Gap between filled and empty levels and defect formation energy of point defects in crystals that contain selenium

We calculated the gap between filled and empty levels and defect formation energy of 7 point defects in crystals that contain selenium with PBEsol, using GPAW. The results are given in the table.

| crystal | crystal structure | defect | gap between filled and empty levels (eV) | defect formation energy (eV) |
|---|---|---|---|---|
| Zn2InCuSe4 | I-42m | In vacancy, cell of 31 atoms | 0.00 | 3.05 |
| ZnIn2Se4 | I-4 | Se interstitial, cell of 36 atoms | 0.64 | 1.60 |
| Zn2TeSe | P3m1 | Se interstitial, +3% biaxial strain in the (0001) plane, cell of 37 atoms | 0.56 | 1.26 |
| Pt2TeSe3 | – | Pt-on-Te antisite, sheet, cell of 24 atoms | 0.25 | 1.22 |
| LiIn2CuSe4 | I-4 | Cu vacancy, cell of 31 atoms | 0.00 | 0.91 |
| SnSeS | I4_1md | H interstitial, cell of 25 atoms | 0.00 | 0.23 |
| Zn3SeS2 | R3m | S-on-Se antisite, cell of 24 atoms | 1.64 | -0.37 |

Crystals that contain zinc (4 of them) have a mean gap between filled and empty levels of 0.71 eV, compared with 0.08 eV for the others. We find no clear link between the defect formation energy and the gap between filled and empty levels here.

The defects are neutral. Their energies are for atoms exchanged with the pure elements.